## Calculated outward shift of the neighbours and defect formation energy for carbon vacancies in crystals that contain carbon

For 9 carbon vacancies in crystals that contain carbon, we calculated the outward shift of the neighbours and defect formation energy with PBE, using GPAW 26.7.0. The results are collected in the following table.

| crystal | crystal structure | defect | mean outward shift of neighbours (Å) | defect formation energy (eV) |
|---|---|---|---|---|
| Ge3C | R3m | C vacancy, cell of 27 atoms | -0.22 | -0.8 |
| Si2Ge3C3 | P3m1 | C vacancy (site 1 of 3), cell of 31 atoms | 0.17 | 0.2 |
| Si6Ge5C | Pmm2 | C vacancy, cell of 47 atoms | -0.02 | 0.3 |
| Ta2Nb2C3 | R3m | C vacancy (site 3 of 3), cell of 27 atoms | 0.03 | 0.7 |
| HfTa3WC5 | R3m | C vacancy (site 1 of 5), cell of 29 atoms | 0.10 | 0.9 |
| HfC | P6_3mc | C vacancy (site 2 of 2), cell of 31 atoms | 0.01 | 2.0 |
| Si3GeC2 | Pmm2 | C vacancy (site 2 of 3), cell of 23 atoms | -0.05 | 2.2 |
| Si2GeC3 | P3m1 | C vacancy (next to 3 Ge and 1 Si), cell of 23 atoms | -0.02 | 2.3 |
| SiC | zinc blende | C vacancy, cell of 53 atoms | 0.01 | 3.9 |

Looking at the defect formation energy column, the values range from -0.8 eV for the C vacancy in Ge3C up to 3.9 eV for the C vacancy in SiC. Knowing the defect formation energy of a crystal here does not tell you much about its outward shift of the neighbours.

The defect energies are for neutral defects, with atoms exchanged with the pure elements.